For 10 elemental crystals we calculated the elastic constant C44, Debye temperature and Poisson's ratio with PET-OMat-S, using UPET, and the results are collected in the following table.

```
crystal  structure  C44 (GPa)  elastic Debye temperature (K)  Poisson's ratio
Re             fcc     195.28                            374             0.29
Fe             fcc     168.36                            499             0.14
Mn             fcc     134.43                            399             0.18
Ni             fcc     128.35                            483             0.30
Cr             bcc      95.51                            581             0.26
Pd           Fd-3m      68.74                            304             0.33
Ge         diamond      52.29                            329             0.20
Mg             fcc      20.09                            307             0.31
S            Pm-3m      18.21                            360             0.38
As           Pm-3m      17.03                            279             0.32
```

On the whole, the elastic constant C44 goes up with the Debye temperature: where the Debye temperature is higher, the elastic constant C44 tends to be higher too. Not every pair fits. Cr has a Debye temperature of 581 K and Re one of 374 K, so the Debye temperature of Cr is higher, but the elastic constant C44 of Cr is lower: 95.51 GPa, compared with 195.28 GPa for Re. A similar exception appears for S and Pd. Here the Debye temperature of S is higher, 360 K against 304 K for Pd, but the elastic constant C44 of S is lower: 18.21 GPa compared with 68.74 GPa.